## Debye temperature and elastic constant C13 computed for crystals that contain phosphorus

Below are Debye temperature and elastic constant C13 of 7 crystals that contain phosphorus. All values were calculated in UPET with PET-OMat-S.

| crystal | elastic Debye temperature (K) | C13 (GPa) |
|---|---|---|
| GaBP2 (P-4m2) | 591.08 | 69.5 |
| LiZnPO4 (I-4) | 424.90 | 55.7 |
| Al3BSbP3 (P3m1) | 406.48 | 49.7 |
| Ga3BSbP3 (P3m1) | 343.16 | 46.5 |
| In2CdSnP4 (I-42m) | 289.70 | 44.1 |
| Ca3Ag3Sb2P (P-6) | 264.29 | 39.4 |
| BaSrPCl (P4/mmm) | 244.62 | 11.5 |

Of all entries, GaBP2 has the highest elastic constant C13 and BaSrPCl the lowest elastic constant C13, at 69.5 GPa and 11.5 GPa. Every crystal holds the same rank in Debye temperature as in elastic constant C13. The mean elastic constant C13 is 55.2 GPa among the 3 crystals that contain boron and 37.7 GPa among the others.